# Formation energy and minimum optical phonon frequency of crystals that contain sulfur

We ran PBEsol calculations in VASP on 13 crystals that contain sulfur, and what you see in the table are the resulting formation energy and minimum optical phonon frequency.

<table>
<tr><th>crystal</th><th>formation energy (eV/atom)</th><th>min. optical phonon at Γ (cm⁻¹)</th></tr>
<tr><td>TiCdCu2S4 (I-42m)</td><td>-0.718</td><td>56</td></tr>
<tr><td>ZrHfSO (P3m1)</td><td>-1.994</td><td>134</td></tr>
<tr><td>ZnCd3S4 (P-43m)</td><td>-0.658</td><td>54</td></tr>
<tr><td>Zn5Hg3SeS7 (P3m1)</td><td>-0.528</td><td>18</td></tr>
<tr><td>Pb5Te2SeS2 (I4mm)</td><td>-0.422</td><td>-49</td></tr>
<tr><td>ZrSeS (P2_13)</td><td>-1.170</td><td>-258</td></tr>
<tr><td>Cs4SnS4 (P-43m)</td><td>-1.018</td><td>30</td></tr>
<tr><td>Mg7ZnS8 (Cmmm)</td><td>-1.366</td><td>83</td></tr>
<tr><td>ZnPb2SeS2 (P3m1)</td><td>-0.478</td><td>41</td></tr>
<tr><td>KLaHf2S6 (P4/mmm)</td><td>-1.636</td><td>-101</td></tr>
<tr><td>HfSnS4 (P2_1/m)</td><td>-0.886</td><td>34</td></tr>
<tr><td>NaAlS2 (I4_1/amd)</td><td>-1.079</td><td>-183</td></tr>
<tr><td>ZnAg2SnS4 (I-42m)</td><td>-0.379</td><td>45</td></tr>
</table>

For formation energy, the two ends are ZnAg2SnS4 at -0.379 eV/atom and ZrHfSO at -1.994 eV/atom. If you try to match minimum optical phonon frequency against formation energy, nothing systematic comes out here.

So how do we read the negative entries? They are imaginary frequencies written with a minus sign, and any imaginary frequency means the structure is unstable in this form.